## Crystals of two elements: computed elastic constant C12, elastic constant C44 and elastic constant C11

Using the unnamed code at the PBE+SOC level, we obtain the elastic constant C12, elastic constant C44 and elastic constant C11 of 12 crystals of two elements, listed in the table.

| crystal | structure | C12 (GPa) | C44 (GPa) | C11 (GPa) |
|---|---|---|---|---|
| TlI | rock salt | 4.7 | 3.09 | 32.2 |
| TlBr | rock salt | 7.3 | 3.67 | 34.5 |
| TlCl | rock salt | 9.3 | 4.21 | 36.7 |
| BaSr3 | Fm-3m | 9.9 | 12.01 | 13.1 |
| CdSe | wurtzite | 37.2 | 12.68 | 65.4 |
| BaCa3 | Fm-3m | 12.6 | 14.33 | 18.3 |
| NbN | rock salt | 142.9 | 70.15 | 639.3 |
| HfN | rock salt | 109.2 | 117.22 | 575.9 |
| ScN | rock salt | 105.7 | 166.88 | 388.1 |
| NbC | rock salt | 122.7 | 167.50 | 659.6 |
| TiC | rock salt | 121.0 | 168.17 | 513.2 |
| HfC | rock salt | 101.9 | 172.09 | 501.3 |

The elastic constant C44 is highest for HfC, at 172.09 GPa, and lowest for TlI, at 3.09 GPa. In most cases a higher elastic constant C12 comes with a higher elastic constant C44. A case that does not fit is the comparison of NbN (elastic constant C12 142.9 GPa, elastic constant C44 70.15 GPa) with HfC (elastic constant C12 101.9 GPa, elastic constant C44 172.09 GPa), where the higher elastic constant C12 is accompanied by a lower elastic constant C44. The mean elastic constant C44 is 169.25 GPa among the 3 crystals that contain carbon and 44.92 GPa among the others.